# Data set on crystals of four elements: volume per atom and formation energy

In the table, 8 crystals of four elements are listed together with their volume per atom and formation energy, obtained from PBE calculations performed in GPAW. Mean atomic masses were derived from the formulas and are not outputs of the calculations.

| crystal | structure | volume per atom (Å³) | formation energy (eV/atom) | mean atomic mass (u) |
|---|---|---|---|---|
| TiTaNbN3 | C2/m | 10.4 | −1.2096 | 61 |
| Sc2GaInO6 | Cm | 12.2 | −2.5199 | 37 |
| TiNbAl2Cu4 | P4/mmm | 14.0 | −0.1963 | 56 |
| TiTaNb2Si4 | Pmm2 | 15.7 | −0.3714 | 66 |
| LiMg2In2Pd3 | P-4m2 | 17.2 | −0.5900 | 76 |
| HfGeSnC | Pmm2 | 21.1 | 0.3420 | 95 |
| LiAlSn2P4 | I-4 | 23.5 | −0.3046 | 49 |
| AlGa2InSb4 | Pmm2 | 31.5 | −0.1525 | 96 |

The smallest volume per atom was calculated for TiTaNbN3, 10.4 Å³, whereas AlGa2InSb4 reaches the largest volume per atom in the set, 31.5 Å³. When the crystals are compared in pairs, the one with the higher formation energy usually also has the larger volume per atom. A counterexample is TiNbAl2Cu4, whose formation energy (−0.1963 eV/atom) is higher than that of LiMg2In2Pd3 (−0.5900 eV/atom) but whose volume per atom (14.0 Å³) is smaller than the value for LiMg2In2Pd3 (17.2 Å³).